# Data on point defects in crystals that contain tantalum: change in volume per atom and distance to the site's neighbours

Listed here are 11 point defects in crystals that contain tantalum with their change in volume per atom and distance to the site's neighbours. All values were calculated with revTPSS in VASP 6.6.1.

| crystal | crystal structure | defect | change in volume (%) | mean distance to neighbours (Å) |
|---|---|---|---|---|
| Ta3Pb | Pm-3n | 16.7% Nb | 0.0 | 3.095 |
| TiTaAl4 | Amm2 | Sn-doped, cell of 36 atoms | 1.2 | 2.888 |
| TaNbAl6 | P4/mmm | 16.7% Zn | −0.8 | 2.789 |
| TaWMo2Si8 | Pmmm | 6.25% In | 2.8 | 2.717 |
| TaAs | I4_1md | Sn-doped, cell of 36 atoms | 1.0 | 2.714 |
| Ta2Nb2CN3 | P3m1 | 25% Bi | 6.0 | 2.683 |
| TaNbRu2 | P4/mmm | 25% W, −0.8% biaxial strain in the (001) plane | 0.4 | 2.649 |
| Ta5Si3 | P6_3/mcm | Mo-doped, cell of 32 atoms | −0.5 | 2.599 |
| Ti2TaSi3C6 | P3m1 | Bi-doped, cell of 36 atoms | 2.3 | 2.317 |
| Zr3TaAl2C2 | P3m1 | O-doped, cell of 32 atoms | −1.1 | 2.280 |
| Ta2O5 | Cmmm | P-doped, cell of 28 atoms | 2.9 | 2.038 |

- For change in volume per atom, the extremes are Ta2Nb2CN3 with 25% Bi with 6.0 % and O-doped Zr3TaAl2C2 with −1.1 %.
- The change in volume per atom and the distance to the site's neighbours show no clear relation in this table.
- A mean change in volume per atom of −0.2 % holds for the 3 crystals that contain aluminium, against 1.9 % for all others.